The table lists the maximum zone-centre phonon frequency without LO shift, mean nearest-neighbour distance and minimum optical phonon frequency of 11 crystals that contain silicon. All values were calculated with PBE in CP2K 2026.2.

| crystal | max. phonon at Γ, no LO shift (cm⁻¹) | mean nearest-neighbour distance (Å) | min. optical phonon at Γ (cm⁻¹) |
|---|---|---|---|
| Si3C5 (P-43m) | 889 | 1.75 | 383.40 |
| La2Si2O7 (Fd-3m) | 660 | 1.98 | 43.73 |
| HgSiPN (P3m1) | 912 | 2.00 | 66.35 |
| SiSn3C4 (P-43m) | 659 | 2.04 | 141.28 |
| Si4GeC (P3m1) | 734 | 2.19 | 101.05 |
| Ni2Si (I4/mmm) | 398 | 2.30 | 213.72 |
| Ti2CoNi3Si6 (Amm2) | 376 | 2.36 | 94.95 |
| Si3Ge (P3m1) | 484 | 2.38 | 87.67 |
| PdPtSi (P-62m) | 375 | 2.46 | 49.77 |
| Co2SiGe (P4/mmm) | 279 | 2.48 | 141.45 |
| SiGePb2 (C2/m) | 482 | 2.64 | 13.03 |

At the top of the range in mean nearest-neighbour distance stands SiGePb2, with 2.64 Å. At the bottom stands Si3C5, with 1.75 Å. In most cases, a higher maximum zone-centre phonon frequency without LO shift goes with a smaller mean nearest-neighbour distance. Exceptions may occur. Against this tendency, the mean nearest-neighbour distance of Si3Ge (2.38 Å) is larger than that of Ni2Si (2.30 Å), although Si3Ge has a higher maximum zone-centre phonon frequency without LO shift (484 cm⁻¹ against 398 cm⁻¹). SiGePb2 and Ti2CoNi3Si6 form a further exception. Maximum zone-centre phonon frequency without LO shift: 482 cm⁻¹ for SiGePb2, 376 cm⁻¹ for Ti2CoNi3Si6. So the higher maximum zone-centre phonon frequency without LO shift belongs to SiGePb2. Mean nearest-neighbour distance: 2.64 Å for SiGePb2, 2.36 Å for Ti2CoNi3Si6. Against the tendency, the mean nearest-neighbour distance of SiGePb2 is larger.